## Table of crystals that contain gallium with band gap and effective hole mass

The table below lists the band gap and effective hole mass of 8 crystals that contain gallium, all calculated with rev-vdW-DF2 in Quantum ESPRESSO 7.5.

```
crystal,structure,band gap (eV),hole mass (mₑ)
GaB5N6,P-62m,3.810,0.93
YGa2BN4,P3m1,1.293,1.56
Ga2B2AsN3,Pmm2,1.203,1.18
GaTe,C2/m,0.643,0.22
GaInS2,Cm,1.293,0.39
Ga2PF,R3m,0.823,0.11
GaInSe2,P3m1,0.297,0.12
MgGa2H8,P-3m1,3.539,1.25
```

On the whole, band gap and effective hole mass rise together here. Where the band gap is larger, the effective hole mass is usually larger as well. For GaB5N6 and YGa2BN4, the band gap is 3.810 eV and 1.293 eV, and the effective hole mass is 0.93 mₑ and 1.56 mₑ. Here the crystal with the larger band gap has the smaller effective hole mass, against the tendency. In this set, GaB5N6 has the largest band gap, 3.810 eV, and GaInSe2 the smallest, 0.297 eV.